## Calculated substitution energy and distance to the site's neighbours for antimony-doped crystals that contain oxygen

Using VASP 6.6.1 with PBEsol, the substitution energy and distance to the site's neighbours of 10 antimony-doped crystals that contain oxygen were calculated, and they are listed in the following table.

| crystal | crystal structure | defect | substitution energy (eV) | mean distance to neighbours (Å) |
|---|---|---|---|---|
| Ba2HfPbO6 | Fm-3m | Sb-doped, cell of 40 atoms | -1.2 | 2.0403 |
| RuO2 | P4_2/mnm | Sb-doped, cell of 24 atoms | -0.7 | 2.0183 |
| Si2N2O | Cmc2_1 | Sb-doped, cell of 30 atoms | 6.2 | 2.0390 |
| Ni2SiO4 | spinel | Sb-doped, cell of 28 atoms | 4.9 | 1.9971 |
| NiO | R-3m | Sb-doped, cell of 28 atoms | 1.3 | 2.2576 |
| Zr2SiGeO8 | P-4m2 | Sb-doped, cell of 24 atoms | 7.4 | 1.9618 |
| HfPbO3 | Pbam | Sb-doped, cell of 40 atoms | 1.9 | 2.4481 |
| Mg4ZnO5 | R-3m | Sb-doped, cell of 40 atoms | 7.8 | 2.2635 |
| MgZnCd2O4 | P3m1 | Sb-doped, cell of 32 atoms | 3.5 | 2.1373 |
| SiGeSn2O8 | Cmmm | Sb-doped, cell of 24 atoms | 1.8 | 2.0606 |

The substitution energy ranges from -1.2 eV for Sb-doped Ba2HfPbO6 to 7.8 eV for Sb-doped Mg4ZnO5. Comparing the substitution energy with the distance to the site's neighbours across the table reveals no clear pattern. Taking the 4 crystals that contain silicon separately, their mean substitution energy is 5.1 eV, compared with 2.1 eV for the remaining crystals. Each defect is neutral, and its energy is calculated for atoms exchanged with the pure elements.